The table below gives the density, Fermi velocity and density of states near the Fermi level of 6 crystals that contain tin. All values were obtained from RPBE calculations carried out in SIESTA.

```
crystal  structure  density (g/cm³)  mean Fermi velocity (×10⁵ m/s)  DOS within 0.2 eV of the Fermi level (states/eV per atom)
La2CdSn       Amm2            6.285                            1.80                                                      1.347
NbGe2Sn      P-4m2            5.023                            3.33                                                      0.800
Ni2AgSn      F-43m            9.065                            5.13                                                      0.700
Sn2O     CdI2 type            6.736                            8.71                                                      0.473
CuAg2Sn       P3m1            8.434                            9.52                                                      0.359
Li2AgSn      F-43m            5.322                            9.78                                                      0.282
```

At 9.065 g/cm³, the density of Ni2AgSn is the highest in the set. The lowest value, 5.023 g/cm³, belongs to NbGe2Sn. The density gives no useful indication of the Fermi velocity for the crystals listed here. Crystals that contain silver, of which there are 3, show a mean density of 7.607 g/cm³, against 6.015 g/cm³ for the rest of the table.